**Table of Poisson's ratio and minimum optical phonon frequency for crystals of three elements**

This section collects Poisson's ratio and minimum optical phonon frequency for 12 crystals of three elements. All values are my own LDA results from SIESTA 5.4.2.

```
crystal	Poisson's ratio	min. optical phonon at Γ (cm⁻¹)
WMo3Te8 (Pmm2)	0.202	29.94
HfSeS (P2_1/m)	0.213	59.25
PtSnS4 (C2/m)	0.241	97.20
PtSn2S6 (P-3m1)	0.250	35.83
NbFeSb (half-Heusler)	0.298	216.45
TaAu3S4 (P-43m)	0.311	29.25
CdSn5O6 (Cm)	0.315	58.14
ReTeS (R3m)	0.328	105.98
ZnCdO2 (P4/mmm)	0.334	-45.47
LiInSe2 (P3m1)	0.341	39.65
AgPO3 (R-3)	0.343	98.03
NbNiPt (Imm2)	0.346	143.64
```

At the top end of Poisson's ratio is NbNiPt with 0.346. At the bottom end is WMo3Te8 with 0.202. In this set, knowing the Poisson's ratio of a crystal tells little about its minimum optical phonon frequency. Mean Poisson's ratio: 0.331 for the 3 crystals that contain oxygen, 0.281 for the rest.

I report imaginary phonon frequencies with a minus sign in the table. A structure with such a mode is not stable in this form.